For 12 sulfur vacancies, the maximum shift of a host atom, defect formation energy and outward shift of the neighbours were calculated with MACE-MPA-0+D3(BJ) in MACE. The results are given below.

| crystal | crystal structure | defect | max. shift of a host atom (Å) | defect formation energy (eV) | mean outward shift of neighbours (Å) |
|---|---|---|---|---|---|
| Zn2CdHg3Se3S3 | P31m | S vacancy (next to 1 Cd and 3 Hg), cell of 35 atoms | 0.74 | 1.6 | -0.39 |
| Ti2SO | Imm2 | S vacancy, cell of 31 atoms | 0.54 | 2.0 | -0.25 |
| Zn2CdS3 | P3m1 | S vacancy (site 4 of 6), cell of 35 atoms | 0.52 | 2.3 | -0.32 |
| TiSnSeS3 | P3m1 | S vacancy (site 1 of 3), cell of 23 atoms | 0.28 | 2.4 | 0.28 |
| CuBiSCl2 | Cmcm | S vacancy, cell of 29 atoms | 0.97 | 2.9 | 0.57 |
| Al3Ga5Se4S4 | P3m1 | S vacancy (site 2 of 4), cell of 47 atoms | 0.12 | 3.0 | -0.12 |
| Mo4SeS7 | Cm | S vacancy (site 4 of 7), cell of 23 atoms | 0.06 | 3.1 | -0.02 |
| MgIn2S4 | spinel | S vacancy, cell of 27 atoms | 1.30 | 3.1 | -0.07 |
| WMoTe2S2 | P-6m2 | S vacancy, cell of 23 atoms | 0.06 | 3.7 | -0.02 |
| Zn2SeS | P3m1 | S vacancy (site 1 of 2), cell of 31 atoms | 0.73 | 4.0 | -0.11 |
| Zn4CdS5 | R3m | S vacancy (site 2 of 5), cell of 29 atoms | 0.63 | 4.0 | -0.29 |
| Mg4Te3S | P-4m2 | S vacancy, +0.75% biaxial strain in the (001) plane, cell of 31 atoms | 0.38 | 4.6 | -0.31 |

Sorting by defect formation energy does not produce any recognizable order in the maximum shift of a host atom. All defects are neutral. Their energies refer to atoms exchanged with the pure elements.